Calculated maximum atomic spin moment and gap between filled and empty levels for point defects in crystals that contain bromine

We take 7 point defects in crystals that contain bromine and compare their maximum atomic spin moment and gap between filled and empty levels, calculated with HSE06@PBE using GPAW. The crystal structures were relaxed beforehand with PBE+D3(BJ), a different method from the one used here.

```
crystal    crystal structure                             defect  max. spin moment of an atom (μB)  gap between filled and empty levels (eV)
Pb2I3Br                 P3m1       Br vacancy, cell of 23 atoms                               0.1                                     0.599
SiPBr                   Ima2         Te-doped, cell of 30 atoms                               0.2                                     0.868
NbSeSBr2                C2/m         Sb-doped, cell of 30 atoms                               0.3                                     0.942
PdBr2                   C2/c                           4.17% Te                               0.2                                     1.059
GaSBr                   Pmmn         Te-doped, cell of 24 atoms                               0.3                                     1.083
BeBr2                   Ibam  Br interstitial, cell of 31 atoms                               0.3                                     1.680
Te6Br2O11               Cmcm   O interstitial, cell of 39 atoms                               0.8                                     2.453
```

- Sort by gap between filled and empty levels and the maximum atomic spin moment mostly climbs along, though a few crystals step out of line.
- The trend fails for PdBr2 with 4.17% Te and Sb-doped NbSeSBr2. PdBr2 with 4.17% Te leads in gap between filled and empty levels, 1.059 eV to 0.942 eV, and yet its maximum atomic spin moment of 0.2 μB is smaller than the 0.3 μB of Sb-doped NbSeSBr2.
- Looking at gap between filled and empty levels, the range runs from 0.599 eV for the Br vacancy in Pb2I3Br up to 2.453 eV for the O interstitial in Te6Br2O11.